# Table: defect formation energy, maximum shift of a host atom and outward shift of the neighbours for point defects in crystals that contain germanium

The table lists defect formation energy, maximum shift of a host atom and outward shift of the neighbours for 9 point defects in crystals that contain germanium, calculated with LDA in CP2K.

| crystal | crystal structure | defect | defect formation energy (eV) | max. shift of a host atom (Å) | mean outward shift of neighbours (Å) |
|---|---|---|---|---|---|
| Ge2SiN4 | spinel | Si-on-Ge antisite, cell of 28 atoms | −2.51 | 0.069 | −0.06 |
| GeSb2Te2Se2 | R3m | Sb-on-Te antisite (6-fold site), cell of 28 atoms | −0.40 | 0.288 | −0.06 |
| ScGe2SbTe5 | P3m1 | Sb-on-Ge antisite (site 1 of 2), cell of 36 atoms | 0.73 | 0.119 | 0.09 |
| Ge3SnO8 | Cmmm | Sn-on-Ge antisite (site 1 of 2), cell of 24 atoms | 0.73 | 0.122 | 0.10 |
| Ge4Sb2Te7 | R-3m | Te-on-Sb antisite, cell of 52 atoms | 0.87 | 0.144 | 0.03 |
| Ge3Sn3Te5S | P1 | S-on-Sn antisite (next to 2 S and 4 Te), cell of 24 atoms | 1.14 | 0.406 | 0.09 |
| GeBi2Sb2Te7 | P3m1 | Te vacancy (site 5 of 7), cell of 35 atoms | 2.10 | 0.338 | −0.04 |
| Si4Ge3Sn | P3m1 | Si vacancy (next to 4 Si), cell of 31 atoms | 2.57 | 1.876 | −0.55 |
| SiGe5 | Imm2 | Ge vacancy (next to 4 Ge), cell of 29 atoms | 2.82 | 0.407 | −0.32 |

The defect formation energy is highest for the Ge vacancy in SiGe5, at 2.82 eV, and lowest for the Si-on-Ge antisite in Ge2SiN4, at −2.51 eV. As a rule, where the maximum shift of a host atom is larger, the defect formation energy is higher too. Compare the Sb-on-Te antisite in GeSb2Te2Se2 with the Sb-on-Ge antisite in ScGe2SbTe5: the maximum shift of a host atom of the Sb-on-Te antisite in GeSb2Te2Se2 is larger at 0.288 Å (against 0.119 Å), but its defect formation energy of −0.40 eV is lower than the 0.73 eV of the Sb-on-Ge antisite in ScGe2SbTe5.

The energies describe neutral defects, with atoms exchanged against the pure elements.